### Crystals of three elements: shear modulus, transverse speed of sound and formation energy

The table below gives the shear modulus, transverse speed of sound and formation energy of 10 crystals of three elements. All values were obtained from PBEsol calculations carried out in the unnamed code.

| crystal | structure | shear modulus (GPa) | transverse speed of sound (km/s) | formation energy (eV/atom) |
|---|---|---|---|---|
| Ti7TaC4 | R3m | 71.93 | 3.5 | -0.71 |
| HfNbGe2 | P4/mmm | 54.43 | 2.4 | -0.39 |
| Ga6SbAs5 | P3m1 | 38.52 | 2.7 | -0.26 |
| ZrTaSi | Ima2 | 117.13 | 3.5 | -0.70 |
| Rb2PbO2 | P2_12_12_1 | 12.36 | 1.5 | -1.24 |
| NiPt3Si4 | Pm | 81.46 | 2.7 | -0.70 |
| Ga2In3P5 | Imm2 | 38.79 | 2.9 | -0.27 |
| Ga3In5Sb8 | I-4m2 | 22.05 | 2.0 | -0.07 |
| V2Zn3Al3 | C222 | 65.64 | 3.4 | -0.08 |
| NbAl2Ru | I-4m2 | 55.44 | 2.8 | -0.35 |

The shear modulus and the transverse speed of sound broadly increase together across the table. This tendency is not without exceptions. NiPt3Si4 has a higher shear modulus than Ga2In3P5 (81.46 GPa against 38.79 GPa), yet its transverse speed of sound is lower (2.7 km/s against 2.9 km/s). The mean shear modulus is 33.12 GPa for the 3 crystals that contain gallium and 65.48 GPa for those that do not.